**Lattice parameter a, c-axis Drude plasma energy and density of states near the Fermi level for a set of crystals of space group P-6m2 that contain iridium**

The following values of lattice parameter a, c-axis Drude plasma energy and density of states near the Fermi level were computed for 6 crystals of space group P-6m2 that contain iridium. All calculations were performed with r2SCAN in the unnamed code.

| crystal | a (Å) | c-axis Drude plasma energy (eV) | DOS within 0.2 eV of the Fermi level (states/eV per atom) |
|---|---|---|---|
| Ir3Mo | 2.748 | 5.017 | 0.805 |
| IrMo3 | 2.756 | 5.092 | 0.931 |
| Ag3Ir | 2.784 | 5.516 | 0.640 |
| Pt3Ir | 2.743 | 6.076 | 1.712 |
| IrRu3 | 2.710 | 7.246 | 0.737 |
| IrRu5 | 2.709 | 8.063 | 0.799 |

The c-axis Drude plasma energy and the lattice parameter a are seen to move in opposite directions in most cases, so that crystals with a higher c-axis Drude plasma energy tend to show a smaller lattice parameter a. If Ag3Ir is compared with Ir3Mo, the tendency is seen to be reversed. The c-axis Drude plasma energy of Ag3Ir (5.516 eV) is higher than that of Ir3Mo (5.017 eV), whereas its lattice parameter a (2.784 Å) is larger than that of Ir3Mo (2.748 Å). The c-axis Drude plasma energy ranges from 5.017 eV for Ir3Mo to 8.063 eV for IrRu5.